Elastic constant C11, elastic constant C12, density and elastic constant C44 across crystals of space group R3m

Below are 7 crystals of space group R3m. For each one, the table gives elastic constant C11, elastic constant C12, density and elastic constant C44. The values come from MACE-MPA-0 calculations in MACE.

| crystal | C11 (GPa) | C12 (GPa) | density (g/cm³) | C44 (GPa) |
|---|---|---|---|---|
| Ti3Co7Mo3 | 300 | 154 | 8.38 | 54.5 |
| CoNi3Cu4 | 297 | 123 | 8.92 | 57.7 |
| HfTiC | 296 | 100 | 8.96 | 37.1 |
| ZnGaIn3CdO8 | 210 | 103 | 6.46 | 44.6 |
| Zn4CdSeS4 | 97 | 46 | 4.37 | 21.3 |
| AlIn4As5 | 91 | 40 | 5.04 | 18.9 |
| Mg2Zn3Se5 | 83 | 41 | 4.23 | 17.6 |

As a rule, a higher density comes with a higher elastic constant C11. The rule is not strict. The tendency does not hold for HfTiC and Ti3Co7Mo3. The density is 8.96 g/cm³ for HfTiC and 8.38 g/cm³ for Ti3Co7Mo3. The elastic constant C11 is 296 GPa for HfTiC and 300 GPa for Ti3Co7Mo3, so lower for HfTiC.